## Crystals with the fluorite structure that contain fluorine: calculated lattice parameter a, band gap and density

The table lists 6 crystals with the fluorite structure that contain fluorine with their lattice parameter a, band gap and density, calculated with PBEsol+D3(BJ) in SIESTA.

| crystal | a (Å) | band gap (eV) | density (g/cm³) |
|---|---|---|---|
| MgF2 | 4.922 | 6.293 | 3.5 |
| CdF2 | 5.372 | 2.956 | 6.4 |
| CaF2 | 5.378 | 7.424 | 3.3 |
| HgF2 | 5.455 | 1.149 | 9.8 |
| SrF2 | 5.705 | 7.094 | 4.5 |
| BaF2 | 6.102 | 6.926 | 5.1 |

Crystals with a larger band gap mostly have a lower density. The tendency does not hold for SrF2 and MgF2. Although SrF2 has the larger band gap, 7.094 eV compared with 6.293 eV, its density of 4.5 g/cm³ is higher than the 3.5 g/cm³ of MgF2. One element descends its group in the series MgF2 3.5 g/cm³, CaF2 3.3 g/cm³, SrF2 4.5 g/cm³, BaF2 5.1 g/cm³, yet the density goes up and down rather than steadily one way. HgF2 has the highest density in the table, 9.8 g/cm³, and CaF2 the lowest, 3.3 g/cm³. A band gap from PBEsol+D3(BJ) is typically smaller than the measured one.